Calculated with HSE06 in the unnamed code: mean nearest-neighbour distance and minimum optical phonon frequency of 9 crystals of space group P-3m1. No calculation went into the mean atomic mass. It is taken from the formula.

| crystal | mean atomic mass (u) | mean nearest-neighbour distance (Å) | min. optical phonon at Γ (cm⁻¹) |
|---|---|---|---|
| Al3Ni2 | 39.67 | 2.419 | 207 |
| Al3Co2 | 39.76 | 2.390 | 212 |
| Ti3AsO2 | 41.75 | 2.204 | 137 |
| Al3Ni2Ru | 49.90 | 2.500 | 152 |
| Al3Ni2Rh | 50.21 | 2.503 | 133 |
| Zr3C2 | 59.54 | 2.273 | 121 |
| In3Cu2 | 94.31 | 2.735 | 67 |
| Nb4W5 | 143.42 | 2.737 | 115 |
| Ta4W5 | 182.56 | 2.722 | 110 |

Al3Co2 has the highest minimum optical phonon frequency in the table, 212 cm⁻¹. In3Cu2 has the lowest, 67 cm⁻¹. Sorting by minimum optical phonon frequency brings out an inverse trend. A higher minimum optical phonon frequency generally means a lower mean atomic mass. Al3Co2 and Al3Ni2 go against this. Al3Co2 has the higher minimum optical phonon frequency (212 cm⁻¹ against 207 cm⁻¹), yet its mean atomic mass is higher: 39.76 u against 39.67 u.